**Survey of mean nearest-neighbour distance, density of states near the Fermi level and density in crystals that contain copper**

We ran AM05 calculations in VASP for 10 crystals that contain copper. The table gives the resulting mean nearest-neighbour distance, density of states near the Fermi level and density for each of them.

| crystal | structure | mean nearest-neighbour distance (Å) | DOS within 0.2 eV of the Fermi level (states/eV per atom) | density (g/cm³) |
|---|---|---|---|---|
| Cu3SbS4 | I-42m | 2.29 | 0.24 | 4.8 |
| AlCu | CsCl type | 2.56 | 0.32 | 5.8 |
| MgCuSb | half-Heusler | 2.67 | 0.14 | 5.9 |
| La2CuO4 | I4/mmm | 2.19 | 0.16 | 6.8 |
| TiAlCuRh | F-43m | 2.61 | 0.82 | 7.3 |
| AlCuAg | P3m1 | 2.60 | 0.30 | 7.6 |
| CoCu2Ag | Pmm2 | 2.53 | 0.89 | 9.7 |
| CuAg | Pmmn | 2.64 | 0.30 | 10.0 |
| CuRu | CsCl type | 2.52 | 1.18 | 11.1 |
| Cu2Ir | I4/mmm | 2.55 | 0.89 | 14.3 |

- At the top of the range, the density of Cu2Ir is highest, at 14.3 g/cm³. At the bottom sits Cu3SbS4, with 4.8 g/cm³.
- Crystals with a higher density of states near the Fermi level mostly have a higher density as well, though the trend is not strict.
- An exception to this trend shows up with TiAlCuRh and CuAg. Although TiAlCuRh has the higher density of states near the Fermi level of the two (0.82 states/eV per atom against 0.30 states/eV per atom), its density is lower, at 7.3 g/cm³ against 10.0 g/cm³.